The table lists the defect formation energy and gap between filled and empty levels of 10 point defects in crystals that contain lutetium, calculated with r2SCAN in VASP.

```
crystal,crystal structure,defect,defect formation energy (eV),gap between filled and empty levels (eV)
LuNiSb,half-Heusler,"O interstitial, cell of 25 atoms",-1.48,0.26
NaLuSeS,I4_1md,"S-on-Se antisite, cell of 32 atoms",-0.38,2.35
LuY2ScO6,R3,"Sc-on-Y antisite (site 1 of 2), cell of 30 atoms",0.35,4.73
SrLu2O4,Cmcm,"Lu-on-Sr antisite, cell of 28 atoms",0.69,0.00
RbLuS2,R-3m,"S interstitial, cell of 29 atoms",1.60,2.73
LuScNi2Sb2,R3m,"Lu vacancy, cell of 23 atoms",4.02,0.00
LuYTa2O8,C2,"Ta interstitial, cell of 25 atoms",5.18,0.58
LuNbO4,P2/c,"O vacancy (4-fold site), cell of 23 atoms",6.07,1.16
LuScB2O6,R-3,"O vacancy, cell of 39 atoms",6.90,2.78
LuVO4,I4_1/amd,"Lu vacancy, cell of 35 atoms",16.65,0.00
```

Sorting by gap between filled and empty levels gives no clear order in the defect formation energy. Mean gap between filled and empty levels: 2.50 eV for the 3 crystals that contain scandium, 1.01 eV for the rest.

All defects are taken as neutral. The energies refer to exchange of atoms with the pure elements.